Listed here are 13 crystals of three elements together with their volume per atom and Debye temperature, each calculated with PBEsol in the unnamed code.

\begin{tabular}{lrrr}
\hline
crystal & structure & volume per atom (Å³) & elastic Debye temperature (K) \\
\hline
GaInTe2 & I4/mcm & 28.50 & 183 \\
GeSn5Se6 & C2/m & 25.53 & 259 \\
Be4CdTe5 & I-4m2 & 24.17 & 277 \\
Cd3PbS4 & Pm-3m & 21.14 & 269 \\
Bi2SeO2 & I4/mmm & 18.24 & 239 \\
FeTeSe & Pmn2\_1 & 18.11 & 417 \\
In2Ni2Au & P3m1 & 16.58 & 262 \\
TiWGe2 & P4mm & 15.25 & 404 \\
Sc3AlN4 & P-43m & 13.21 & 538 \\
WTeO6 & R32 & 12.27 & 530 \\
Mn4FeCo3 & P4/mmm & 10.98 & 536 \\
Al4GaN5 & R3m & 10.66 & 823 \\
TiCoN2 & P3m1 & 9.54 & 649 \\
\hline
\end{tabular}

In most cases, a crystal with a higher Debye temperature has a smaller volume per atom. Be4CdTe5 and Bi2SeO2 run against this tendency. Be4CdTe5 has the higher Debye temperature of the two (277 K against 239 K), yet its volume per atom is larger (24.17 Å³ against 18.24 Å³).